**Density of states near the Fermi level and surface energy calculated for films with (110) faces**

The density of states near the Fermi level and surface energy of 11 films with (110) faces are listed in the table below. All values were calculated at the PBEsol level with GPAW 26.7.0.

\begin{tabular}{lrrrr}
\hline
crystal & crystal structure & film & DOS within 0.2 eV of the Fermi level (states/eV per atom) & surface energy (J/m²) \\
\hline
SnSb(110) & rock salt & 12.9 Å & 0.4 & 0.47 \\
TiNb(110) & I4\_1/amd & 9.1 Å & 1.6 & 2.08 \\
Ta2VC3(110) & I4/mmm & 4.4 Å & 0.4 & 1.91 \\
Ga2Cu(110) & antifluorite & 8.1 Å & 0.4 & 1.08 \\
TiAlNiRu(110) & P4mm & 6.4 Å & 0.5 & 2.13 \\
CoNiSi2(110) & Pmm2 & 4.3 Å & 0.8 & 1.52 \\
NbMo(110) & CsCl type & 9.0 Å & 0.9 & 2.84 \\
HfTiCN(110) & P4/mmm & 8.9 Å & 0.3 & 1.51 \\
LiIn(110) & CsCl type & 18.9 Å & 0.3 & 0.48 \\
TaAl(110) & P4/mmm & 11.9 Å & 0.6 & 2.27 \\
W5Mo2(110) & C2/m & 12.9 Å & 0.7 & 3.70 \\
\hline
\end{tabular}

A higher density of states near the Fermi level is generally accompanied by a higher surface energy, although the trend is not strict. This tendency does not hold for TiNb(110) and W5Mo2(110). Although TiNb(110) has the higher density of states near the Fermi level of the two (1.6 states/eV per atom against 0.7 states/eV per atom), its surface energy, 2.08 J/m², is lower than that of W5Mo2(110), 3.70 J/m².